I've put the formation energy and product of resistivity and mean free path of 7 crystals of two elements into the table below. The figures come from LDA calculations run in SIESTA.

```
crystal            formation energy (eV/atom)  resistivity × mean free path (×10⁻¹⁶ Ω m²)
Ag3Pt (Pmmm)                            0.012                                      10.611
ReO3 (ReO3 type)                       -2.122                                      12.948
TiSe2 (CdI2 type)                      -1.198                                      30.041
TaW (Cmmm)                             -0.082                                       6.281
TiTe2 (CdI2 type)                      -0.733                                      21.992
RhIr (R-3m)                            -0.023                                       3.524
MgAg (CsCl type)                       -0.292                                       8.886
```

Of all the crystals here, TiSe2 has the largest product of resistivity and mean free path (30.041 ×10⁻¹⁶ Ω m²) and RhIr the smallest (3.524 ×10⁻¹⁶ Ω m²). The table suggests that the product of resistivity and mean free path tends to be smaller in crystals whose formation energy is higher, at least as a rule. There are exceptions, such as Ag3Pt compared with TaW. The formation energy is higher for Ag3Pt, at 0.012 eV/atom rather than -0.082 eV/atom, and yet the product of resistivity and mean free path is larger, at 10.611 ×10⁻¹⁶ Ω m² rather than 6.281 ×10⁻¹⁶ Ω m².